# Point defects in crystals that contain nitrogen and their calculated maximum gap near the Fermi level and maximum atomic spin moment

The table gives the maximum gap near the Fermi level and maximum atomic spin moment calculated for 8 point defects in crystals that contain nitrogen. The calculations were performed with Quantum ESPRESSO at the r2SCAN level. All calculations were performed on geometries previously relaxed with PBEsol.

```json
[
  {"crystal": "Sc3AlN4", "crystal structure": "Pm-3m", "defect": "O interstitial, cell of 33 atoms", "max. gap near the Fermi level (eV)": 0.533, "max. spin moment of an atom (μB)": 0.378},
  {"crystal": "Si3N4", "crystal structure": "P6_3/m", "defect": "Si vacancy, cell of 27 atoms", "max. gap near the Fermi level (eV)": 3.303, "max. spin moment of an atom (μB)": 0.693},
  {"crystal": "AlN", "crystal structure": "zinc blende", "defect": "Cd-doped, cell of 32 atoms", "max. gap near the Fermi level (eV)": 3.547, "max. spin moment of an atom (μB)": 0.133},
  {"crystal": "TiSiN2O", "crystal structure": "Cc", "defect": "25% Cl", "max. gap near the Fermi level (eV)": 2.332, "max. spin moment of an atom (μB)": 0.396},
  {"crystal": "TiPN3", "crystal structure": "Amm2", "defect": "P vacancy, cell of 29 atoms", "max. gap near the Fermi level (eV)": 0.424, "max. spin moment of an atom (μB)": 0.254},
  {"crystal": "NaNO2", "crystal structure": "Imm2", "defect": "W-doped, cell of 32 atoms", "max. gap near the Fermi level (eV)": 1.297, "max. spin moment of an atom (μB)": 0.125},
  {"crystal": "CsCSN", "crystal structure": "Pnma", "defect": "B-doped, cell of 32 atoms", "max. gap near the Fermi level (eV)": 3.564, "max. spin moment of an atom (μB)": 0.301},
  {"crystal": "ScAlN2", "crystal structure": "P3m1", "defect": "Cu interstitial, cell of 37 atoms", "max. gap near the Fermi level (eV)": 2.186, "max. spin moment of an atom (μB)": 0.056}
]
```

Of all entries, the Si vacancy in Si3N4 shows the largest maximum atomic spin moment (0.693 μB) and the Cu interstitial in ScAlN2 the smallest (0.056 μB). Within this set, the maximum gap near the Fermi level and the maximum atomic spin moment appear to be unrelated.